## Oxygen vacancies in crystals that contain oxygen and their calculated outward shift of the neighbours and maximum shift of a host atom

The outward shift of the neighbours and maximum shift of a host atom given here for 9 oxygen vacancies in crystals that contain oxygen were obtained by calculation, with PBEsol as the method and GPAW as the code.

```
crystal	crystal structure	defect	mean outward shift of neighbours (Å)	max. shift of a host atom (Å)
TaNbO5	Immm	O vacancy (next to 2 Nb), cell of 27 atoms	0.29	0.288
WO3	P6/mmm	O vacancy (site 1 of 2), cell of 23 atoms	0.17	0.345
Mg3CuO4	Pm-3m	O vacancy (next to 6 Mg), cell of 31 atoms	0.07	0.066
Sc2AlInO6	R3	O vacancy (site 2 of 2), cell of 39 atoms	0.00	0.304
ZnCdO2	P4/mmm	O vacancy (next to 4 Cd and 2 Zn), cell of 31 atoms	-0.05	0.150
SnO2	P4_2/mnm	O vacancy, cell of 23 atoms	-0.06	0.076
CuO	P4_2/mmc	O vacancy, cell of 31 atoms	-0.16	0.159
BiAsO4	P2_1/c	O vacancy (site 3 of 4), cell of 23 atoms	-0.23	0.239
Si2CO6	C2	O vacancy (site 3 of 3), cell of 35 atoms	-0.25	0.358
```

No clear connection between the maximum shift of a host atom and the outward shift of the neighbours can be seen in these results. Among all entries, the O vacancy in Si2CO6 shows the largest maximum shift of a host atom and the O vacancy in Mg3CuO4 the smallest maximum shift of a host atom, with values of 0.358 Å and 0.066 Å respectively.